Table of minimum direct gap and effective hole mass for crystals of space group R3

The minimum direct gap and effective hole mass given here for 13 crystals of space group R3 were calculated, with GLLB-SC as the method and GPAW as the code. Before these calculations, the structures had been relaxed with PBE. The column with the mean atomic mass needs no calculation, since the formula fixes it.

```
crystal     mean atomic mass (u)  minimum direct gap (eV)  hole mass (mₑ)
GaIn2BiSe6                 98.22                    1.585             0.6
ZnCd5Se6                   91.77                    1.432             0.3
Mg5ZnSe6                   55.06                    4.229             0.6
Hf3Si3N8                   52.27                    4.877             2.6
ZnCdSn2O6                  51.12                    2.908             3.4
Li2HfWO6                   47.22                    5.279             3.3
Ga5InN6                    45.62                    2.235             0.4
AlGaIn2O6                  42.23                    4.038             2.0
NaLiTaNbO6                 39.98                    5.644             4.3
Mg2ZrTiS6                  38.01                    2.365             0.7
Li2TaAsO6                  36.57                    5.134             2.9
NaLiNb2O6                  31.17                    5.644             3.7
Li2GeTeO6                  31.01                    3.522             2.3
```

The effective hole mass ranges from 0.3 mₑ for ZnCd5Se6 to 4.3 mₑ for NaLiTaNbO6. The minimum direct gap and the effective hole mass broadly follow each other in this table: where one is larger, the other is mostly larger. An example that does not fit is Mg5ZnSe6, whose minimum direct gap (4.229 eV) is larger than that of ZnCdSn2O6 (2.908 eV), although its effective hole mass (0.6 mₑ) is smaller than that of ZnCdSn2O6 (3.4 mₑ). The mean effective hole mass is 3.1 mₑ among the 7 crystals that contain oxygen and 0.9 mₑ among all others.